Calculations with G0W0@PBE in VASP 6.6.1 supply the band gaps of 13 crystals that contain barium, and these values make up the table below. The structures on which these results rest had been relaxed with PBE beforehand. The column of mean atomic masses is derived from the formulas and not from the calculations.

```
crystal	structure	band gap (eV)	mean atomic mass (u)
BaSrTi2O6	Amm2	3.4	42
BaCaF4	P4/mmm	9.3	42
BaC2	I4/mmm	3.4	54
Ba2TaAlO6	Fm-3m	5.1	58
Ba2MgWO6	Fm-3m	4.4	58
BaF2	fluorite	9.5	58
BaClF	P4/nmm	8.0	64
Ba2HfO4	I4/mmm	4.7	74
BaSrSeO	P4/mmm	2.7	80
Ba4Se3S	Pm-3m	3.2	102
BaSe	rock salt	3.2	108
BaTe	rock salt	2.7	132
BaPbAsI	Pmm2	0.8	137
```

Of the crystals in the table, BaF2 has the largest band gap, at 9.5 eV, and BaPbAsI the smallest, at 0.8 eV. A general tendency may be observed here: the higher the mean atomic mass, the smaller, as a rule, the band gap. One exception is BaClF. Its mean atomic mass of 64 u exceeds the 42 u of BaSrTi2O6, while its band gap, at 8.0 eV, is larger than that of BaSrTi2O6, at 3.4 eV. The mean band gap is 8.9 eV among the 3 crystals that contain fluorine and 3.4 eV among the rest.